This table gives 7 crystals that contain cadmium with their density, static permittivity and electronic permittivity, calculated in the unnamed code with r2SCAN.

```
crystal    structure  density (g/cm³)  static relative permittivity  electronic relative permittivity
ZnCd2C3N6       C2/m              4.6                         13.23                             4.267
In2CdTe4         I-4              5.6                         11.34                             8.202
ZnBeCdTe3         Cc              5.5                         10.15                             7.483
Ga2CdSe4         I-4              5.2                          9.84                             6.545
ZnCdSeS         Pmm2              5.0                          9.51                             6.006
MgCdSe2          R3m              4.4                          8.12                             5.212
MgCdSeS           Cm              4.0                          7.83                             4.842
```

Crystals with a higher electronic permittivity mostly have a higher density, with some exceptions. MgCdSe2 and ZnCd2C3N6 go against this: MgCdSe2 has the higher electronic permittivity (5.212 against 4.267) but the lower density (4.4 g/cm³ against 4.6 g/cm³). For the 4 crystals that contain selenium, mean density is 4.7 g/cm³. For all others it is 5.2 g/cm³. The highest density belongs to In2CdTe4 (5.6 g/cm³), the lowest density to MgCdSeS (4.0 g/cm³).